Calculated band gaps for 14 crystals that contain iodine (HSE06@PBE, GPAW 26.7.0). The crystal structures used here come from relaxations done with r2SCAN. The mean atomic mass is not a calculated result but follows from the formula.

| crystal | band gap (eV) | mean atomic mass (u) |
|---|---|---|
| Cd2PI (P3m1) | 0.8 | 95.67 |
| PbP2H5CI3 (Amm2) | 1.3 | 55.57 |
| Cs2SnI3Br3 (R3m) | 1.4 | 111.66 |
| Cs2AgBiI5Br (I4mm) | 1.5 | 129.71 |
| GeP2H5CI3 (Amm2) | 1.6 | 44.36 |
| Cs3As2I9 (P-3m1) | 2.1 | 120.76 |
| CsGeI2Br (Pmmm) | 2.1 | 107.85 |
| AgPbI3 (Cmcm) | 2.2 | 139.15 |
| Cs2ZrI6 (Fm-3m) | 3.0 | 124.27 |
| Cs2HI (P4/mbm) | 3.8 | 98.43 |
| Pb3IF5 (Cmc2_1) | 3.9 | 93.72 |
| LaI3 (P6_3/m) | 4.2 | 129.90 |
| KBaI3 (Pnma) | 4.8 | 111.43 |
| AlI3O9 (P6_3) | 4.9 | 42.44 |

Between the band gap and the mean atomic mass there is no clear connection in this set. Of all entries, AlI3O9 shows the largest band gap (4.9 eV) and Cd2PI the smallest (0.8 eV). Mean band gap: 1.2 eV for the 3 crystals that contain phosphorus, 3.1 eV for the rest.

Whether every crystal here can be made is not something these calculations show. Some are purely on paper.